This table gathers elastic constant C12, elastic constant C33 and minimum optical phonon frequency for 9 crystals that contain indium. All of them came from PBEsol calculations run in the unnamed code.

| crystal | structure | C12 (GPa) | C33 (GPa) | min. optical phonon at Γ (cm⁻¹) |
|---|---|---|---|---|
| GaInSe3 | R32 | 66 | 101 | 45.6 |
| AlInO3 | R-3c | 231 | 302 | −140.7 |
| Ga2In4As3N3 | P3m1 | 67 | 170 | 23.8 |
| In3SbAsP | P3m1 | 37 | 99 | 32.8 |
| In2Au | CdI2 type | 39 | 119 | 65.9 |
| InCd2AgSe4 | I-42m | 48 | 64 | 33.6 |
| In6AsN5 | P31m | 88 | 200 | 69.8 |
| ZnInAsTe | R3m | 36 | 97 | 40.2 |
| Y3ScIn4B4N12 | P3m1 | 71 | 92 | 65.7 |

At one end of the range was In6AsN5, with a minimum optical phonon frequency of 69.8 cm⁻¹. At the other was AlInO3, with −140.7 cm⁻¹. Knowing the minimum optical phonon frequency of a crystal here said little about its elastic constant C33.

The phonon table followed the usual practice of writing imaginary frequencies as negative numbers. Wherever one appeared, it indicated that the structure was not stable in this form.